### Calculated formation energy, mean nearest-neighbour distance and density: crystals of space group Pmm2 that contain nitrogen

Each row is one of 10 crystals of space group Pmm2 that contain nitrogen, with its formation energy, mean nearest-neighbour distance and density as calculated with PBE+D3(BJ) in VASP.

<table>
<tr><th>crystal</th><th>formation energy (eV/atom)</th><th>mean nearest-neighbour distance (Å)</th><th>density (g/cm³)</th></tr>
<tr><td>LaBiBr2N2</td><td>−0.516</td><td>2.5129</td><td>5.780</td></tr>
<tr><td>Al2B3As3N8</td><td>−0.117</td><td>1.6290</td><td>3.821</td></tr>
<tr><td>B4PN3</td><td>−0.519</td><td>1.5131</td><td>2.320</td></tr>
<tr><td>ZrTiBr2N2</td><td>−1.620</td><td>2.2599</td><td>4.580</td></tr>
<tr><td>LaSbBr2N2</td><td>−0.646</td><td>2.4266</td><td>5.207</td></tr>
<tr><td>AlB7P4N4</td><td>−0.399</td><td>1.5958</td><td>2.396</td></tr>
<tr><td>Hf2BrN2Cl</td><td>−1.899</td><td>2.3020</td><td>6.903</td></tr>
<tr><td>Sc3Al2B3N8</td><td>−0.739</td><td>1.6771</td><td>2.860</td></tr>
<tr><td>Ga4PN3</td><td>0.069</td><td>1.9184</td><td>4.833</td></tr>
<tr><td>YAl3B4N8</td><td>−0.598</td><td>1.6000</td><td>3.200</td></tr>
</table>

On the whole, mean nearest-neighbour distance and density go up together, in the sense that crystals whose mean nearest-neighbour distance is larger mostly have a higher density. Take LaBiBr2N2 and Hf2BrN2Cl, though. The mean nearest-neighbour distance of LaBiBr2N2 is larger, 2.5129 Å to 2.3020 Å, but its density, at 5.780 g/cm³, is lower than the 6.903 g/cm³ of Hf2BrN2Cl.